On the band gap and mean nearest-neighbour distance of crystals of three elements

Calculations with r2SCAN+D3(BJ)-ATM+SOC in the unnamed code yield the band gap and mean nearest-neighbour distance for 15 crystals of three elements. These values make up the table.

| crystal | structure | band gap (eV) | mean nearest-neighbour distance (Å) |
|---|---|---|---|
| YAuGe | P6_3mc | 0.00 | 2.7253 |
| YCdGe | P6_3/mmc | 0.00 | 2.8142 |
| ZnBeTe2 | R3m | 1.89 | 2.4900 |
| Al2GaSb3 | P3m1 | 0.73 | 2.6541 |
| InB5N6 | P3m1 | 0.00 | 1.6156 |
| Hf4CN2 | I-4m2 | 0.00 | 2.2345 |
| Zr4CN2 | I-4m2 | 0.00 | 2.2612 |
| V2GaC | P6_3/mmc | 0.00 | 2.1745 |
| MoSeS | P-3m1 | 0.64 | 2.4655 |
| YMgGe | P6_3/mmc | 0.00 | 2.8297 |
| Pt3SnS8 | P-3m1 | 1.20 | 2.4074 |
| MoTeS | P6_3mc | 0.60 | 2.5210 |
| KLiO | I4/mmm | 1.98 | 2.0816 |
| ZnBeSe2 | R3m | 2.73 | 2.2806 |
| MgHgTe2 | R3m | 0.42 | 2.7955 |

Zr4CN2 and ZnBeSe2 have nearly the same mean nearest-neighbour distance, 2.2612 Å and 2.2806 Å. Their band gaps differ clearly, at 0.00 eV and 2.73 eV. Within this set, knowing the mean nearest-neighbour distance of a crystal says little about its band gap. The 3 crystals that contain germanium have a mean band gap of 0.00 eV. The others average 0.85 eV.